Calculated Fermi velocity and volume per atom for crystals that contain silver

This table reports the Fermi velocity and volume per atom of 11 crystals that contain silver, calculated with PBEsol using Quantum ESPRESSO.

| crystal | mean Fermi velocity (×10⁵ m/s) | volume per atom (Å³) |
|---|---|---|
| LiZn2Ag (Heusler) | 12.555 | 14.4 |
| AgBi (P4/mmm) | 11.625 | 23.4 |
| CuAgSn2 (P-3m1) | 10.556 | 20.3 |
| Ag2AuSn (P-6m2) | 9.627 | 18.8 |
| BaAg2Pb (R-3m) | 6.741 | 28.6 |
| ZnNiAg2 (P4/mmm) | 6.402 | 14.2 |
| ZrAg (P4/nmm) | 4.956 | 19.4 |
| AlAgPtRh (Pmmm) | 3.497 | 14.6 |
| CoAg (NiAs type) | 3.087 | 13.7 |
| V3Ag (Cu3Au type) | 2.418 | 14.0 |
| CrAgO2 (R-3m) | 1.713 | 11.7 |

Crystals with a larger volume per atom tend to have a higher Fermi velocity as well. This does not hold for BaAg2Pb compared with LiZn2Ag. With a larger volume per atom, 28.6 Å³ versus 14.4 Å³, BaAg2Pb nonetheless has a lower Fermi velocity, 6.741 ×10⁵ m/s versus 12.555 ×10⁵ m/s. Close agreement in volume per atom between LiZn2Ag (14.4 Å³) and ZnNiAg2 (14.2 Å³) is not matched by their Fermi velocity, which is 12.555 ×10⁵ m/s and 6.402 ×10⁵ m/s.